**Effective electron mass, volume per atom and formation energy of crystals that contain tantalum**

The table below lists the effective electron mass, volume per atom and formation energy of 7 crystals that contain tantalum, which we calculate with PBE in VASP 6.6.1.

```
crystal	structure	electron mass (mₑ)	volume per atom (Å³)	formation energy (eV/atom)
LuTaO4	C2/m	1.1	15.16	-3.195
TaBi3O7	P-1	1.4	15.35	-1.797
Y2TaSbO8	P2	1.0	12.80	-2.841
TaN	I4_1md	0.5	10.95	-1.119
TaVO4	P2_1	2.1	10.49	-2.556
LaScTa2O8	C2	1.5	12.72	-3.159
TaAsO5	P4/nmm	0.5	13.25	-2.003
```

At the top of the range for volume per atom stands TaBi3O7 with 15.35 Å³. At the bottom stands TaVO4 with 10.49 Å³. In this table, volume per atom and effective electron mass show no clear relation.

PBE usually gives volumes slightly larger than measured, and so densities slightly too low.